**Table of refractive index and band gap for crystals of space group Amm2 that contain oxygen**

The table lists the refractive index and band gap of 9 crystals of space group Amm2 that contain oxygen, calculated with PBE in VASP.

\begin{tabular}{lrr}
\hline
crystal & long-wavelength refractive index & band gap (eV) \\
\hline
GeSiO3 & 2.14 & 2.8 \\
NaLiCl2O8 & 1.49 & 5.4 \\
CaTiO3 & 2.36 & 2.3 \\
BaTi2PbO6 & 2.49 & 2.5 \\
KNbO3 & 2.27 & 2.2 \\
LiTaO3 & 2.14 & 2.7 \\
BaTiO3 & 2.36 & 2.3 \\
SnPbO3 & 2.42 & 0.8 \\
Mg2ZrTiO6 & 1.95 & 3.0 \\
\hline
\end{tabular}

Crystals with a larger band gap tend to have a lower refractive index. The tendency does not hold for BaTi2PbO6 and KNbO3: the band gap of BaTi2PbO6 is larger (2.5 eV against 2.2 eV), but its refractive index, 2.49, is higher than that of KNbO3, 2.27.